### Calculated mean nearest-neighbour distance and density of crystals of space group Cmmm that contain platinum

For 7 crystals of space group Cmmm that contain platinum, the table gives the mean nearest-neighbour distance and density, as calculated with EAM in LAMMPS 22 Jul 2025. No calculation is needed for the mean atomic mass, which follows from the formula.

```
crystal   mean atomic mass (u)  mean nearest-neighbour distance (Å)  density (g/cm³)
AuPt3                    195.6                               2.7935            20.94
AgPt3                    173.3                               2.7483            19.12
CuPt3                    162.2                               2.6976            19.34
Ag3Pt                    129.7                               2.7856            13.54
Fe7PdPt8                 128.6                               2.6041            16.32
Ni2PdPt                  104.7                               2.6015            13.64
Ni3Pt                     92.8                               2.5283            13.41
```

Mean nearest-neighbour distance: maximum 2.7935 Å (AuPt3), minimum 2.5283 Å (Ni3Pt). Mean atomic mass and mean nearest-neighbour distance mostly rise together: a higher mean atomic mass usually means a larger mean nearest-neighbour distance. This does not hold for AgPt3 and Ag3Pt. The mean atomic mass of AgPt3, 173.3 u, exceeds the 129.7 u of Ag3Pt, but the mean nearest-neighbour distance of AgPt3 is smaller: 2.7483 Å against 2.7856 Å. In the series CuPt3 2.6976 Å, AgPt3 2.7483 Å, AuPt3 2.7935 Å, one element moves down its group, and the mean nearest-neighbour distance rises at each step.